This table contains 15 crystals that contain lanthanum and their volume per atom and elastic constant C13, each calculated with PET-OMAD-S in UPET.

```
crystal,structure,volume per atom (Å³),C13 (GPa)
LaCuO2,R-3m,18.006,83.9
KLaAsCl,R3m,30.987,16.8
LaScSn,I4/mmm,28.363,43.7
LaAu3,P4/mmm,21.839,125.0
LaYO3,P-6m2,20.671,54.6
RbLaAsCl,R3m,32.521,15.7
La6MgZn,P4/mmm,30.091,25.4
CaLaBi,I4/mmm,32.759,26.0
KLaSn2Se6,P4/mmm,29.059,28.2
LaAgSb2,P4/nmm,25.474,44.7
La2ScGa9,P-3m1,19.752,35.0
LiLa2Rh2,P4/mbm,22.234,55.5
NaLiLa2Se4,P4/mmm,26.777,16.2
LaB2C2,P4/mbm,11.446,66.1
CsLaS2,R-3m,31.428,26.0
```

The elastic constant C13 ranges from 15.7 GPa for RbLaAsCl to 125.0 GPa for LaAu3. Across the table, the volume per atom generally falls as the elastic constant C13 rises. The tendency does not hold for CaLaBi and NaLiLa2Se4. The elastic constant C13 of CaLaBi is higher, 26.0 GPa against 16.2 GPa, but its volume per atom, 32.759 Å³, is larger than that of NaLiLa2Se4, 26.777 Å³.